Calculated minimum direct gaps for crystals that contain phosphorus

The workflow computed minimum direct gaps for 12 crystals that contain phosphorus. It used PBE as the method and CP2K 2026.2 as the program. The results are collected in the following table. Before these calculations, the structures had been relaxed with PBEsol. Unlike the other values, the mean atomic mass requires no calculation. The formula determines it.

```
crystal       structure  minimum direct gap (eV)  mean atomic mass (u)
In5As2P3           Imm2                     0.16                 81.69
BaPI                 Cc                     0.24                 98.40
PdP2               C2/c                     0.56                 56.12
AlGaIn2As2P2       Fmm2                     0.72                 67.27
SrZnPF           P4/nmm                     1.02                 50.74
AlGa7P8            P3m1                     1.43                 47.68
Al2AsP            F-43m                     1.46                 39.96
Al4GaInP6          P3m1                     1.49                 39.86
ScAlP2             P3m1                     1.82                 33.47
Al2AsP             P3m1                     1.93                 39.96
BaPSe3           P2_1/c                     2.16                 81.04
BPO4                I-4                     7.59                 17.63
```

The largest minimum direct gap in the table is that of BPO4, 7.59 eV. The smallest is that of In5As2P3, 0.16 eV. Sorting by mean atomic mass gives a rough picture of the minimum direct gap. Crystals with a higher mean atomic mass mostly have a smaller minimum direct gap. The tendency does not hold for every pair. For BaPSe3, the mean atomic mass is higher than for AlGa7P8 (81.04 u and 47.68 u), but the minimum direct gap is larger (2.16 eV and 1.43 eV). Whether each crystal can be made is not determined by calculations of this kind. Some are known only on paper.